Calculated minimum direct gaps for crystals that contain lead

The table lists the minimum direct gaps of 12 crystals that contain lead, calculated with revTPSS in VASP 6.6.1. Structures come from an earlier relaxation with r2SCAN. Mean atomic masses are given for reference and follow from the formulae.

| crystal | structure | minimum direct gap (eV) | mean atomic mass (u) |
|---|---|---|---|
| PbSO3 | P2_1/m | 3.422 | 57.45 |
| GaPbBO4 | Pnma | 3.384 | 50.25 |
| CaZr2PbO6 | I-42m | 3.362 | 52.57 |
| Ti2SnPb3O9 | Pm | 2.272 | 65.34 |
| HfTi2Pb3O9 | Pm | 2.270 | 69.32 |
| K4PbO4 | P-1 | 2.045 | 47.51 |
| Ba2TiPbO6 | Pmm2 | 0.929 | 62.57 |
| CdPbSe2 | R-3m | 0.849 | 119.39 |
| LuPb2SbO6 | P4/mmm | 0.842 | 80.71 |
| Pb5SeS4 | C2/m | 0.421 | 124.32 |
| PbS | rock salt | 0.417 | 119.63 |
| Pb3Se2S | Immm | 0.393 | 135.27 |

The largest minimum direct gap belongs to PbSO3 and the smallest minimum direct gap to Pb3Se2S. On the whole, the mean atomic mass falls as the minimum direct gap rises. For PbSO3 and K4PbO4 the order is different: PbSO3 has the larger minimum direct gap (3.422 eV versus 2.045 eV), while its mean atomic mass (57.45 u) is higher than that of K4PbO4 (47.51 u). Averaged over the 8 crystals that contain oxygen, the minimum direct gap is 2.316 eV. The remaining crystals average 0.520 eV. The minimum direct gap is almost equal for CdPbSe2 and LuPb2SbO6, at 0.849 eV and 0.842 eV, yet their mean atomic mass differs clearly, 119.39 u against 80.71 u.